### Results for cadmium-doped crystals: distance to the site's neighbours, density of states near the Fermi level and change in volume per atom

This section reports calculated values of the distance to the site's neighbours, density of states near the Fermi level and change in volume per atom for 12 cadmium-doped crystals. All calculations were carried out in VASP 6.6.1 at the r2SCAN level.

```
crystal,crystal structure,defect,mean distance to neighbours (Å),DOS within 0.4 eV of the Fermi level (states/eV per atom),change in volume (%)
LaIn5Rh,P4/mmm,"Cd-doped, cell of 28 atoms",3.31,0.33,-0.322
LaZnHg2,Heusler,"Cd-doped, cell of 32 atoms",3.18,0.40,0.565
ZrAg5,P4/mmm,"Cd-doped, cell of 24 atoms",2.99,0.49,0.628
LuAl3,P6_3/mmc,"Cd-doped, cell of 24 atoms",2.99,0.34,1.195
Al4RuMo,Cmmm,"Cd-doped, cell of 36 atoms",2.92,0.77,1.192
Al,I4/mmm,"Cd-doped, cell of 36 atoms",2.88,0.38,1.279
AlPt3,Cu3Au type,"Cd-doped, cell of 32 atoms",2.82,0.62,1.236
InIr3,Cu3Au type,"Cd-doped, cell of 32 atoms",2.80,0.94,-0.102
NbAlRu2,Heusler,"Cd-doped, cell of 32 atoms",2.74,0.24,1.087
AlNi,R-3m,"Cd-doped, cell of 32 atoms",2.67,0.48,1.666
TaAlCo2,Heusler,"Cd-doped, cell of 32 atoms",2.65,0.26,0.971
AlCo,CsCl type,"Cd-doped, cell of 32 atoms",2.53,0.40,2.019
```

Of all crystals listed, Cd-doped InIr3 shows the highest density of states near the Fermi level (0.94 states/eV per atom). At the other end of the range stands Cd-doped NbAlRu2, with 0.24 states/eV per atom. Knowledge of the change in volume per atom of a crystal in this table gives little indication of its density of states near the Fermi level. The crystals Cd-doped LuAl3 and Cd-doped Al4RuMo have nearly the same change in volume per atom (1.195 % and 1.192 %) but clearly different values of density of states near the Fermi level (0.34 states/eV per atom and 0.77 states/eV per atom).